# Table of maximum shift of a host atom and defect formation energy for selenium vacancies

This table contains 7 selenium vacancies with their maximum shift of a host atom and defect formation energy, calculated with SevenNet-0 in SevenNet.

```json
[
  {"crystal": "NiSe", "crystal structure": "NiAs type", "defect": "Se vacancy, cell of 31 atoms", "max. shift of a host atom (Å)": 0.34, "defect formation energy (eV)": 0.494},
  {"crystal": "Pb3SeS2", "crystal structure": "P-3m1", "defect": "Se vacancy, cell of 35 atoms", "max. shift of a host atom (Å)": 0.15, "defect formation energy (eV)": 1.341},
  {"crystal": "PbSe", "crystal structure": "rock salt", "defect": "Se vacancy, cell of 31 atoms", "max. shift of a host atom (Å)": 0.10, "defect formation energy (eV)": 0.328},
  {"crystal": "Zn2SeS", "crystal structure": "R3m", "defect": "Se vacancy, cell of 27 atoms", "max. shift of a host atom (Å)": 0.59, "defect formation energy (eV)": 3.472},
  {"crystal": "MgZnSe2", "crystal structure": "P3m1", "defect": "Se vacancy (next to 3 Mg and 1 Zn), cell of 35 atoms", "max. shift of a host atom (Å)": 1.09, "defect formation energy (eV)": 3.952},
  {"crystal": "CuRh2Se4", "crystal structure": "spinel", "defect": "Se vacancy, cell of 27 atoms", "max. shift of a host atom (Å)": 0.49, "defect formation energy (eV)": 1.285},
  {"crystal": "Bi2SeO2", "crystal structure": "I4/mmm", "defect": "Se vacancy, cell of 24 atoms", "max. shift of a host atom (Å)": 0.14, "defect formation energy (eV)": 1.582}
]
```

Crystals with a larger maximum shift of a host atom tend to have a higher defect formation energy. The tendency does not hold for the Se vacancy in NiSe compared with the Se vacancy in Bi2SeO2. Although the Se vacancy in NiSe has the larger maximum shift of a host atom (0.34 Å, against 0.14 Å for the Se vacancy in Bi2SeO2), its defect formation energy of 0.494 eV is lower than the 1.582 eV of the Se vacancy in Bi2SeO2. Among the crystals listed, defect formation energy is highest for the Se vacancy in MgZnSe2 and lowest for the Se vacancy in PbSe, with 3.952 eV and 0.328 eV respectively. The defect energies assume neutral defects and exchange of atoms with the pure elements.